### Calculated minimum direct gap and electron affinity of films with (001) faces that contain chlorine

Listed here are the minimum direct gap and electron affinity of 7 films with (001) faces that contain chlorine, each value calculated with PBE0@PBE in GPAW. For the structures I relied on a prior relaxation with PBEsol.

| crystal | crystal structure | film | minimum direct gap (eV) | electron affinity (eV) |
|---|---|---|---|---|
| Hg2P3Cl(001) | C2/c | 11.2 Å | 1.19 | 4.612 |
| AgCl(001) | – | 11 Å, Ag at the surface | 4.60 | 3.639 |
| KAgCl2(001) | – | 11 Å, K at the surface | 5.51 | 0.778 |
| NaAgCl2(001) | – | 11 Å, Na at the surface | 5.57 | 2.148 |
| LiAgCl2(001) | – | 11 Å, Li at the surface | 5.67 | 2.547 |
| RbCl(001) | rock salt | 9.8 Å | 6.78 | 0.678 |
| KCl(001) | rock salt | 9.3 Å | 6.98 | 0.664 |

No crystal here has a minimum direct gap above that of KCl(001) (6.98 eV) or below that of Hg2P3Cl(001) (1.19 eV). Crystals with a larger minimum direct gap mostly have a smaller electron affinity. I note LiAgCl2(001) and KAgCl2(001) as one departure from the rule. The minimum direct gap of LiAgCl2(001) (5.67 eV) is larger than that of KAgCl2(001) (5.51 eV), and still its electron affinity, 2.547 eV, is larger than 0.778 eV.